Calculated values of densities of states near the Fermi level for crystals of four elements

The table collects the calculated densities of states near the Fermi level of 9 crystals of four elements, obtained with r2SCAN as implemented in the unnamed plane-wave code. The calculations were carried out on structures that had already been relaxed with PBEsol. The mean atomic mass is not a result of the calculations but follows directly from the chemical formula.

```
crystal             DOS within 0.2 eV of the Fermi level (states/eV per atom)  mean atomic mass (u)
Au2GeSbP (Amm2)                                                          0.36                123.86
CdSnSbBr (Pmmn)                                                          0.24                108.20
In2Ni4CuAg (Pm)                                                          0.50                 79.48
YbWSnO6 (P4mm)                                                           0.64                 63.51
Ba2MgCrO6 (P4/mmm)                                                       0.35                 44.70
CaMgSi2Ge2 (R3m)                                                         0.16                 44.30
MnRhB2P2 (Pm)                                                            0.21                 40.24
Y2MnFeO6 (P-6m2)                                                         0.08                 38.46
AlB2PN2 (Imm2)                                                           0.09                 17.93
```

The density of states near the Fermi level is highest for YbWSnO6 (0.64 states/eV per atom) and lowest for Y2MnFeO6 (0.08 states/eV per atom). Crystals with a higher mean atomic mass tend to have a higher density of states near the Fermi level as well. Counter to the trend, Au2GeSbP shows a density of states near the Fermi level of 0.36 states/eV per atom, which is lower than the 0.64 states/eV per atom found for YbWSnO6, even though Au2GeSbP has the higher mean atomic mass (123.86 u against 63.51 u).